### Calculated values of density and formation energy for crystals of space group I-4m2 that contain gallium

The table below lists the density and formation energy of 10 crystals of space group I-4m2 that contain gallium. I calculated all values with PET-OMat-S in UPET.

<table>
<tr><th>crystal</th><th>density (g/cm³)</th><th>formation energy (eV/atom)</th></tr>
<tr><td>GaInGeSe4</td><td>5.61</td><td>-0.28</td></tr>
<tr><td>RbGa3</td><td>4.71</td><td>-0.16</td></tr>
<tr><td>CsGa3</td><td>5.22</td><td>-0.16</td></tr>
<tr><td>LaGaAs</td><td>6.48</td><td>-0.84</td></tr>
<tr><td>Ga5In2N7</td><td>6.22</td><td>-0.32</td></tr>
<tr><td>Al2Ga3N5</td><td>4.90</td><td>-0.89</td></tr>
<tr><td>Ga2InSbP2</td><td>4.72</td><td>-0.22</td></tr>
<tr><td>GaSn</td><td>6.55</td><td>0.04</td></tr>
<tr><td>Al3Ga2As4P</td><td>3.97</td><td>-0.44</td></tr>
<tr><td>La2Ga5In5Pt</td><td>7.28</td><td>-0.39</td></tr>
</table>

I find the highest density for La2Ga5In5Pt, 7.28 g/cm³, and the lowest for Al3Ga2As4P, 3.97 g/cm³. There is no clear tendency linking the densities and the formation energies of these crystals. A similar density does not guarantee a similar formation energy. LaGaAs has 6.48 g/cm³ and GaSn has 6.55 g/cm³, but their formation energies are -0.84 eV/atom and 0.04 eV/atom.